### Minimum direct gap, refractive index, effective electron mass and minimum optical phonon frequency of crystals that contain copper

Here we have 6 crystals that contain copper, and for each one the table lists the minimum direct gap, refractive index, effective electron mass and minimum optical phonon frequency, all calculated with r2SCAN+D3(BJ) in the unnamed code.

```
crystal            minimum direct gap (eV)  long-wavelength refractive index  electron mass (mₑ)  min. optical phonon at Γ (cm⁻¹)
CuCNO (P6_3mc)                       1.815                              1.98                0.64                            -86.9
TaCu3Se4 (P-43m)                     2.196                              2.61                1.04                             74.0
MgCu2SiS4 (I-42m)                    2.215                              2.47                0.31                             87.9
CuScO2 (R-3m)                        2.458                              2.35                0.68                            137.6
Zn2AlCuS4 (I-42m)                    2.292                              2.39                0.22                             86.5
GaCuO2 (P6_3/mmc)                    2.250                              2.34                0.49                             51.8
```

Nothing in the table has a minimum optical phonon frequency above that of CuScO2, 137.6 cm⁻¹, or below that of CuCNO, -86.9 cm⁻¹. There's a trend here: go to a larger minimum direct gap and the minimum optical phonon frequency tends to be higher too. One exception is Zn2AlCuS4 against MgCu2SiS4: Zn2AlCuS4 has the larger minimum direct gap (2.292 eV against 2.215 eV), yet its minimum optical phonon frequency is lower, 86.5 cm⁻¹ against 87.9 cm⁻¹. Here's how to read the minus signs in the frequency column: each one marks an imaginary phonon frequency. Where those show up, the structure isn't stable in the form we computed.